Calculations with PBE in VASP yield the change in volume per atom, distance to the site's neighbours and density of states near the Fermi level for 10 point defects in crystals that contain tungsten. These values make up the table.

\begin{tabular}{lrrrrr}
\hline
crystal & crystal structure & defect & change in volume (\%) & mean distance to neighbours (Å) & DOS within 0.4 eV of the Fermi level (states/eV per atom) \\
\hline
VW & Cmmm & 25\% Ti & 2.13 & 2.7003 & 1.0 \\
NbW2Mo2 & I4mm & 10\% Pb & 1.79 & 2.8712 & 0.6 \\
TaWMo2 & P2/m & 12.5\% Ti & -0.05 & 2.7822 & 0.5 \\
W2As3 & C2/m & 5.56\% Si & -0.65 & 2.5633 & 0.4 \\
Ir3WO8 & Cmmm & N-doped, cell of 24 atoms & -0.02 & 1.9285 & 0.4 \\
AlW2Si3 & P4mm & Ge-doped, cell of 24 atoms & 0.71 & 2.7052 & 0.3 \\
TiWCN & P3m1 & 25\% Zr & 3.09 & 2.2841 & 0.3 \\
WSi3C4 & P3m1 & 16.7\% Al & 2.05 & 2.0021 & 0.3 \\
WC & WC type & 5.56\% Mo & -0.06 & 2.2109 & 0.2 \\
CrWB8 & C2/m & 6.25\% C & -0.74 & 1.7528 & 0.1 \\
\hline
\end{tabular}

The distance to the site's neighbours ranges from 1.7528 Å for CrWB8 with 6.25% C to 2.8712 Å for NbW2Mo2 with 10% Pb. The density of states near the Fermi level and the distance to the site's neighbours mostly rise together in this table. Compare N-doped Ir3WO8 with Ge-doped AlW2Si3. The density of states near the Fermi level is 0.4 states/eV per atom for N-doped Ir3WO8 and 0.3 states/eV per atom for Ge-doped AlW2Si3. The distance to the site's neighbours, however, is 1.9285 Å for N-doped Ir3WO8 and 2.7052 Å for Ge-doped AlW2Si3, so it is smaller for N-doped Ir3WO8. The tendency also fails for VW with 25% Ti and TaWMo2 with 12.5% Ti. The density of states near the Fermi level is higher for VW with 25% Ti (1.0 states/eV per atom) than for TaWMo2 with 12.5% Ti (0.5 states/eV per atom). The distance to the site's neighbours, by contrast, is smaller for VW with 25% Ti (2.7003 Å) than for TaWMo2 with 12.5% Ti (2.7822 Å).